Calculated band gap and electron affinity of films that contain indium

The values in this table come from PBE+rVV10L calculations in VASP and cover the band gap and electron affinity of 9 films that contain indium. Before these calculations, we relax all crystal structures with PBEsol.

\begin{tabular}{lrrrr}
\hline
crystal & crystal structure & film & band gap (eV) & electron affinity (eV) \\
\hline
InN(11-20) & wurtzite & 7.1 Å & 0.52 & 4.869 \\
InAlN2(11-20) & P3m1 & 9.9 Å & 1.02 & 4.319 \\
YIn2N3(010) & Immm & 9.6 Å & 0.46 & 3.630 \\
ScAlIn2N4(010) & – & 8 Å, N at the surface & 1.17 & 3.732 \\
Sc5Al5In10Sb4N16(010) & – & 8 Å, Sb at the surface & 0.91 & 4.424 \\
InP(10-10) & wurtzite & 14.4 Å & 0.96 & 4.184 \\
AlGaInAs3(100) & Imm2 & 8.2 Å & 0.93 & 4.065 \\
ScGa2InO6(10-10) & P-3m1 & 11.5 Å & 1.88 & 4.527 \\
LiInO2(100) & I4\_1/amd & 4.3 Å & 1.85 & 3.648 \\
\hline
\end{tabular}

YIn2N3(010) marks the lower end of the electron affinity values with 3.630 eV, and InN(11-20) the upper end with 4.869 eV. The electron affinity does not follow the band gap in any clear way here.